**Computed surface energy and work function for films with (100) faces**

The table lists the surface energy and work function of 6 films with (100) faces. All values were calculated with LDA in the unnamed code.

| crystal | crystal structure | film | surface energy (J/m²) | work function (eV) |
|---|---|---|---|---|
| ZrHfC(100) | Pmn2_1 | 6.6 Å | 2.76 | 3.4 |
| La3Sn7(100) | Cmmm | 9.1 Å | 0.93 | 3.8 |
| Ti5WC6(100) | C2/m | 6.4 Å | 2.06 | 4.3 |
| ThPd2Si2(100) | I4/mmm | 8.4 Å | 1.93 | 4.3 |
| Te(100) | Cmmm | 11.3 Å | 0.41 | 4.9 |
| Ir5Ru(100) | C2/m | 6.6 Å | 2.91 | 5.6 |

In this set, the surface energy does not follow the work function in any clear way. The work function is largest for Ir5Ru(100) and smallest for ZrHfC(100).